Using PBE+D3 in CP2K, we calculated the effective electron mass and density of 9 crystals that contain zinc, which the table below summarizes.

```
crystal                electron mass (mₑ)  density (g/cm³)
CdZnS2 (P-4m2)                      0.142              4.5
ZnSnBr6 (R3)                        0.552              4.6
Zn5PbS6 (P3m1)                      0.907              4.7
Zn2SeS (P3m1)                       0.133              4.7
Zn2Cd2SeS3 (Pm)                     0.124              4.7
Zn5HgS6 (P3m1)                      0.152              4.8
Ba3Zn3As2TeO14 (P321)               0.482              5.1
ZnSn3O4 (Amm2)                      0.399              5.6
ZnCdSn2O6 (R3)                      0.150              6.7
```

Values of the density lie between 4.5 g/cm³, for CdZnS2, and 6.7 g/cm³, for ZnCdSn2O6. Across these crystals, the effective electron mass does not follow the density in any clear way.